The table below lists the calculated elastic constant C33 and density of 7 crystals that contain indium. All values were obtained with SevenNet-l3i5 in SevenNet 0.13.0.

| crystal | C33 (GPa) | density (g/cm³) |
|---|---|---|
| InBN2 (P3m1) | 491.07 | 5.9 |
| YSc2InN4 (I-4m2) | 300.46 | 5.7 |
| LiInO (P4/mmm) | 295.18 | 5.7 |
| Ga2InN3 (P6_3mc) | 293.35 | 6.2 |
| ScInO3 (P3m1) | 146.05 | 5.6 |
| ScGa2InS6 (P-3m1) | 95.11 | 3.8 |
| Al3InSb3As (R3m) | 80.97 | 4.4 |

Of all entries, Al3InSb3As shows the lowest elastic constant C33, 80.97 GPa, and InBN2 the highest, 491.07 GPa. The density and the elastic constant C33 tend to rise together: a higher density usually comes with a higher elastic constant C33. Not every pair follows the rule. For Ga2InN3 the density is 6.2 g/cm³ and for YSc2InN4 it is 5.7 g/cm³, yet the elastic constant C33 of Ga2InN3 (293.35 GPa) is lower than that of YSc2InN4 (300.46 GPa).